Calculated longitudinal speed of sound and Debye temperature of crystals that contain arsenic

Calculations with CHGNet 0.3.0 in the chgnet package have now been completed for 11 crystals that contain arsenic, and the table presents the resulting longitudinal speed of sound and Debye temperature. Unlike the other columns, the mean atomic mass was not calculated but derived from the formula.

| crystal | structure | mean atomic mass (u) | longitudinal speed of sound (km/s) | elastic Debye temperature (K) |
|---|---|---|---|---|
| LiFeAsO4 | Pnma | 28.81 | 4.59 | 331 |
| MgBe2As2 | P-3m1 | 38.43 | 5.10 | 239 |
| YAs | rock salt | 81.91 | 3.94 | 187 |
| LiZnAs | half-Heusler | 49.08 | 3.37 | 151 |
| Ga2SbAs | P-4m2 | 84.03 | 3.11 | 144 |
| InAs | zinc blende | 94.87 | 2.96 | 140 |
| GaAs | NiAs type | 72.32 | 2.86 | 123 |
| GaAs | wurtzite | 72.32 | 2.56 | 120 |
| InAs | wurtzite | 94.87 | 2.73 | 108 |
| BaCd2As2 | P-3m1 | 102.40 | 2.55 | 93 |
| TlAs | zinc blende | 139.65 | 2.16 | 61 |

The values of longitudinal speed of sound are bounded by those of MgBe2As2 and TlAs, at 5.10 km/s and 2.16 km/s respectively. The table shows a tendency for Debye temperature and longitudinal speed of sound to increase together, though not without exceptions. LiFeAsO4 and MgBe2As2 form an exception: the higher Debye temperature belongs to LiFeAsO4 (331 K, compared with 239 K), whereas its longitudinal speed of sound (4.59 km/s) is lower than that of MgBe2As2 (5.10 km/s).